Films with (11-20) faces that contain nitrogen compared by surface energy and mean nearest-neighbour distance

Below are the surface energy and mean nearest-neighbour distance of 7 films with (11-20) faces that contain nitrogen. They come from SevenNet-0 calculations in SevenNet.

```
crystal        crystal structure    film  surface energy (J/m²)  mean nearest-neighbour distance (Å)
GaAlN2(11-20)               P3m1   4.8 Å                    1.9                                 1.85
Mg3N2(11-20)                R-3c  10.8 Å                    1.3                                 2.07
InN(11-20)              wurtzite   3.5 Å                    1.0                                 2.08
NbMoCN(11-20)               P3m1   7.3 Å                    1.6                                 2.11
CrN(11-20)               WC type   9.4 Å                    1.4                                 1.94
TiNbCN(11-20)                R3m   9.2 Å                    2.4                                 2.08
WN2(11-20)              P6_3/mmc   5.9 Å                    1.5                                 1.54
```

The mean nearest-neighbour distance ranges from 1.54 Å for WN2(11-20) to 2.11 Å for NbMoCN(11-20). The mean nearest-neighbour distance does not follow the surface energy in any clear way here.